For 12 crystals of space group Cmmm we calculated the Drude plasma energy, product of resistivity and mean free path and minimum optical phonon frequency with PBEsol, using VASP 6.6.1, and collected the results in the table below.

| crystal | Drude plasma energy (eV) | resistivity × mean free path (×10⁻¹⁶ Ω m²) | min. optical phonon at Γ (cm⁻¹) |
|---|---|---|---|
| Ni3Pd | 6.77 | 4.49 | 113.32 |
| Ta5V | 7.46 | 4.77 | 82.05 |
| Ta5Mo | 7.07 | 5.82 | 93.66 |
| TiCo2Mo | 5.60 | 6.26 | 76.61 |
| TaMo | 8.03 | 6.42 | 172.79 |
| NbW3 | 7.05 | 9.17 | 95.81 |
| TiNbAl2 | 4.96 | 10.38 | 137.68 |
| IrRuO4 | 3.44 | 14.04 | 187.36 |
| Al3PtRu2 | 5.09 | 15.34 | 111.85 |
| VWSi4 | 3.77 | 16.94 | 177.79 |
| NbMoSi4 | 3.98 | 17.42 | 181.64 |
| ZrTi2N | 3.56 | 17.58 | 177.03 |

Across the table, a higher Drude plasma energy tends to go with a lower minimum optical phonon frequency. TaMo and TiCo2Mo are an example where the tendency fails: the Drude plasma energy of TaMo is higher (8.03 eV against 5.60 eV), and still its minimum optical phonon frequency, 172.79 cm⁻¹, is higher than the 76.61 cm⁻¹ found for TiCo2Mo. The minimum optical phonon frequency ranges from 76.61 cm⁻¹ for TiCo2Mo to 187.36 cm⁻¹ for IrRuO4.